**Computed maximum atomic spin moment and density of states near the Fermi level of point defects in crystals that contain manganese**

The table lists 9 point defects in crystals that contain manganese with their maximum atomic spin moment and density of states near the Fermi level, calculated with PBE in SIESTA. All structures were taken after a relaxation with PBEsol.

```
crystal     crystal structure                                           defect  max. spin moment of an atom (μB)  DOS within 0.4 eV of the Fermi level (states/eV per atom)
MnFe2Ni9               P4/mmm                                         5.56% Au                               3.3                                                        0.7
CsMn2P2                I4/mmm                        K-doped, cell of 25 atoms                               1.8                                                        0.6
MnS                 rock salt                                         12.5% Cr                               4.1                                                        0.6
MnGa                   P4/mmm  25% Mo, +1.5% biaxial strain in the (001) plane                               2.9                                                        0.5
Mn2Pt2SnSb                R3m                                           25% Cr                               3.9                                                        0.5
MnCo2Ge               Heusler                                            25% V                               3.1                                                        0.5
MnS2                    Fd-3m                                           25% Cr                               2.9                                                        0.4
MnGa4                   Im-3m              Ga-on-Mn antisite, cell of 30 atoms                               1.1                                                        0.4
KMnAs                  P4/nmm              As-on-Mn antisite, cell of 24 atoms                               3.9                                                        0.2
```

In this table, the maximum atomic spin moment and the density of states near the Fermi level show no clear relation.